Calculated distance to the site's neighbours and substitution energy for nickel-doped crystals

For 17 nickel-doped crystals I calculated the distance to the site's neighbours and substitution energy with PET-OMat-S, using UPET, and collected the results in the table below.

| crystal | crystal structure | defect | mean distance to neighbours (Å) | substitution energy (eV) |
|---|---|---|---|---|
| CuPt7 | Fm-3m | Ni-doped, cell of 32 atoms | 2.772 | -0.190 |
| Zr2Rh | I4/mcm | Ni-doped, cell of 24 atoms | 2.766 | 0.633 |
| Ir | hcp | Ni-doped, cell of 36 atoms | 2.721 | -0.055 |
| Cu2Sb | P4/nmm | Ni-doped, −1.5% biaxial strain in the (001) plane, cell of 24 atoms | 2.694 | -0.399 |
| RuSi | P2_13 | Ni-doped, cell of 64 atoms | 2.673 | 0.196 |
| Co3Ru2Si5 | P4/mmm | Ni-doped, cell of 40 atoms | 2.612 | 0.267 |
| CuPd | CsCl type | Ni-doped, cell of 32 atoms | 2.588 | 0.423 |
| MnCoTe | half-Heusler | Ni-doped, cell of 24 atoms | 2.577 | -0.036 |
| AlCu | C2/m | Ni-doped, cell of 30 atoms | 2.569 | -0.963 |
| Al4CuRh | I422 | Ni-doped, cell of 24 atoms | 2.520 | 0.861 |
| AlCo2Si2 | P-3m1 | Ni-doped, cell of 45 atoms | 2.503 | 0.026 |
| Al5FeCu4 | P4/mmm | Ni-doped, cell of 40 atoms | 2.486 | -0.317 |
| Li6CoCl8 | Fm-3m | Ni-doped, cell of 30 atoms | 2.477 | 3.508 |
| TaCu3S4 | P-43m | Ni-doped, cell of 32 atoms | 2.318 | 0.352 |
| MnBe2Co | Heusler | Ni-doped, cell of 32 atoms | 2.298 | -0.150 |
| CuPSe | Pnma | Ni-doped, cell of 24 atoms | 2.281 | 0.090 |
| Fe5SiB2 | I4/mcm | Ni-doped, cell of 32 atoms | 2.163 | 0.209 |

For these crystals, knowing the substitution energy doesn't tell you much about the distance to the site's neighbours. Of all the entries, Ni-doped Fe5SiB2 has the smallest distance to the site's neighbours (2.163 Å), while Ni-doped CuPt7 has the largest (2.772 Å).

All defects here are neutral. Their energies refer to atoms exchanged with the pure elements.